# Table of formation energies, crystals that contain antimony

Calculation setup: PBEsol, code Quantum ESPRESSO. The table gives formation energies for 19 crystals that contain antimony. Unlike the other columns, mean atomic mass follows from the formula and was not calculated.

| crystal | mean atomic mass (u) | formation energy (eV/atom) |
|---|---|---|
| TaZnSbO6 (F-43m) | 51.6 | -1.65 |
| BaPd2SbP (P4mm) | 100.6 | -0.75 |
| KMgSb (P6_3mc) | 61.7 | -0.39 |
| CaCu2Sb2 (P-3m1) | 82.1 | -0.30 |
| AlGa4SbAs4 (R3m) | 72.7 | -0.28 |
| Al5In3Sb2As2P4 (Cm) | 62.3 | -0.27 |
| PdSb2 (C2/c) | 116.6 | -0.21 |
| Ga4SbAs2P3 (R3m) | 64.3 | -0.15 |
| Ga5Sb4As (R3m) | 91.1 | -0.14 |
| CrPtSb2 (P-3m1) | 122.6 | -0.14 |
| Ga2In2Sb3P (P3m1) | 95.7 | -0.10 |
| GaBSbN (Pmn2_1) | 54.1 | 0.01 |
| AlGaInSb3 (I4mm) | 96.1 | 0.05 |
| Cu3SbP (Pmm2) | 68.7 | 0.07 |
| AlSb3P4 (P-4m2) | 64.5 | 0.21 |
| AlB3Sb2N2 (Pmm2) | 41.4 | 0.21 |
| Au2SiSbP (Amm2) | 115.0 | 0.21 |
| AlInSb4N6 (P3m1) | 59.4 | 0.30 |
| Sb4N5 (I4/m) | 61.9 | 0.74 |

Formation energy ranges from -1.65 eV/atom for TaZnSbO6 to 0.74 eV/atom for Sb4N5. Sorted by formation energy, the mean atomic mass values are scattered without a clear pattern. The 4 crystals that contain nitrogen have a mean formation energy of 0.32 eV/atom, the rest a mean of -0.26 eV/atom.